Crystals of three elements: maximum atomic spin moment and degree of spin polarisation near the Fermi level

The rows hold 6 crystals of three elements. Their maximum atomic spin moment and degree of spin polarisation near the Fermi level are calculated values, obtained with vdW-DF-cx in SIESTA 5.4.2. The structures were relaxed beforehand with rev-vdW-DF2. The mean atomic mass was not computed. It is read off the chemical formula.

| crystal | structure | max. spin moment of an atom (μB) | mean atomic mass (u) | degree of spin polarisation (%) |
|---|---|---|---|---|
| ReMoS4 | P-6m2 | 0.4 | 68.4 | 19.5 |
| FeNiBr4 | C2/m | 3.6 | 72.4 | 100.0 |
| CrTeSe | P3m1 | 2.6 | 86.2 | 52.9 |
| FeNiI4 | C2/m | 3.5 | 103.7 | 84.8 |
| VMoTe4 | P-6m2 | 1.0 | 109.5 | 30.1 |
| CrMoTe4 | P-6m2 | 2.4 | 109.7 | 78.0 |

Sort the rows by degree of spin polarisation near the Fermi level, and the maximum atomic spin moment mostly rises along with it. One exception is CrMoTe4. Its degree of spin polarisation near the Fermi level is higher than that of CrTeSe, 78.0 % against 52.9 %. Yet its maximum atomic spin moment is smaller, 2.4 μB against 2.6 μB. Split the table. The 3 crystals that contain molybdenum average 42.5 % in degree of spin polarisation near the Fermi level, the remaining ones 79.2 %.